# Point defects in crystals that contain sulfur: maximum atomic spin moment and maximum gap near the Fermi level

I run r2SCAN calculations in VASP for 10 point defects in crystals that contain sulfur, and the table shows the resulting maximum atomic spin moment and maximum gap near the Fermi level.

```
crystal      crystal structure                                      defect  max. spin moment of an atom (μB)  max. gap near the Fermi level (eV)
Tl2SnAs2S6                 P-3                  Pb-doped, cell of 33 atoms                             0.074                               1.261
AlPS4                      I-4                                      20% Ge                             0.094                               2.699
Na4SeSO8                  F222  Na vacancy (site 2 of 2), cell of 27 atoms                             0.170                               4.766
BiAs2S4                     P1                  Ge-doped, cell of 28 atoms                             0.183                               0.589
CdAg2SiS4               Pmn2_1                  Sb-doped, cell of 32 atoms                             0.187                               0.720
Cu2WS4                       –                             6.25% As, sheet                             0.240                               1.110
Li3NbS4                  P-43m                                    12.5% As                             0.330                               1.948
Pb2SO5                    C2/m                                    12.5% In                             0.440                               1.310
Na2H6SeSO10                 P1                  Hg-doped, cell of 40 atoms                             0.464                               2.296
NaCrS2                    R-3m                                     7.14% P                             3.071                               0.889
```

Here the maximum atomic spin moment and the maximum gap near the Fermi level seem unrelated, at least in any way the table makes clear.